Computed mean nearest-neighbour distance, shear modulus, lattice parameter c and bulk modulus of crystals of the NiAs type

The table lists mean nearest-neighbour distance, shear modulus, lattice parameter c and bulk modulus for 8 crystals of the NiAs type, calculated at the PBE+D3(BJ) level with CP2K 2026.2.

| crystal | mean nearest-neighbour distance (Å) | shear modulus (GPa) | c (Å) | bulk modulus (GPa) |
|---|---|---|---|---|
| AlN | 2.032 | 196.4 | 4.8402 | 248.2 |
| AuSn | 2.839 | 22.1 | 5.5868 | 84.4 |
| InN | 2.371 | 38.7 | 5.6944 | 155.2 |
| AlAs | 2.617 | 40.2 | 5.9357 | 90.7 |
| CdS | 2.742 | 15.2 | 6.4531 | 75.7 |
| InP | 2.757 | 29.7 | 6.5750 | 80.2 |
| CdSe | 2.848 | 14.8 | 6.6421 | 68.3 |
| BiSb | 3.188 | 18.9 | 7.8371 | 53.2 |

As a rule, though not strictly, the mean nearest-neighbour distance falls as the bulk modulus rises in this table. Compare AuSn with CdS: the bulk modulus is 84.4 GPa against 75.7 GPa, while the mean nearest-neighbour distance is 2.839 Å against 2.742 Å, so the mean nearest-neighbour distance of AuSn is larger despite its higher bulk modulus. Among these crystals, the largest mean nearest-neighbour distance belongs to BiSb and the smallest mean nearest-neighbour distance to AlN.